For this exercise, 10 point defects in crystals that contain aluminium were calculated with PBEsol in ABINIT 10.8.3, and the table gives their maximum atomic spin moment and defect formation energy.

| crystal | crystal structure | defect | max. spin moment of an atom (μB) | defect formation energy (eV) |
|---|---|---|---|---|
| Al2GaP3 | P3m1 | Al vacancy (site 1 of 2), cell of 23 atoms | 0.165 | 4.9 |
| TiAlIrRu | P4mm | Ti-on-Al antisite, cell of 32 atoms | 0.097 | 0.5 |
| AlIn3O6 | R3 | In vacancy (site 1 of 3), cell of 39 atoms | 0.308 | 8.4 |
| Al3GaO6 | R3 | Ga vacancy, cell of 39 atoms | 0.449 | 9.1 |
| AlGa4InN6 | Cm | N interstitial, cell of 37 atoms | 0.497 | 3.8 |
| AlGaO3 | R32 | Al vacancy, cell of 39 atoms | 0.301 | 12.2 |
| InAlN2 | I-42d | Al vacancy, cell of 31 atoms | 0.567 | 9.6 |
| Al2O3 | R-3c | Al vacancy, cell of 39 atoms | 0.407 | 4.5 |
| LuAl3O6 | R3 | Al vacancy (site 2 of 3), cell of 39 atoms | 0.319 | 11.2 |
| LiAlO2 | P4_12_12 | Li-on-Al antisite, cell of 32 atoms | 0.375 | 8.2 |

The largest maximum atomic spin moment in the table is that of the Al vacancy in InAlN2, at 0.567 μB. At the other end stands the Ti-on-Al antisite in TiAlIrRu, with 0.097 μB. Comparing the defect formation energy and the maximum atomic spin moment column, we find no clear trend between them. Of the crystals in the table, 3 contain indium. Their mean maximum atomic spin moment is 0.457 μB, compared with 0.302 μB for all the others. The defect energies assume that atoms are exchanged with the pure elements, and the defects carry no charge.